Using GPAW and the r2SCAN method, we computed the maximum atomic spin moment and substitution energy for 7 niobium-doped crystals, and the table gathers them in one place.

| crystal | crystal structure | defect | max. spin moment of an atom (μB) | substitution energy (eV) |
|---|---|---|---|---|
| ZrHfTi2O8 | P2 | Nb-doped, cell of 24 atoms | 0.400 | 1.842 |
| Zr3HfO8 | Amm2 | Nb-doped, cell of 24 atoms | 0.738 | 3.314 |
| OsSb2 | Pnnm | Nb-doped, cell of 24 atoms | 0.553 | 0.655 |
| ZrGe3O8 | Immm | Nb-doped, cell of 24 atoms | 0.666 | −2.917 |
| GeO2 | rutile | Nb-doped, cell of 24 atoms | 0.720 | −2.199 |
| Sn4Se3S5 | R3m | Nb-doped, cell of 24 atoms | 0.566 | −0.957 |
| CrSi2 | P6_222 | Nb-doped, cell of 27 atoms | 0.329 | −0.030 |

The highest substitution energy belongs to Nb-doped Zr3HfO8 (3.314 eV), while Nb-doped ZrGe3O8 has the lowest (−2.917 eV). Among these crystals, no consistent link between the maximum atomic spin moment and the substitution energy stands out.

The defects considered here are neutral, and their energies refer to atoms exchanged with the pure elements.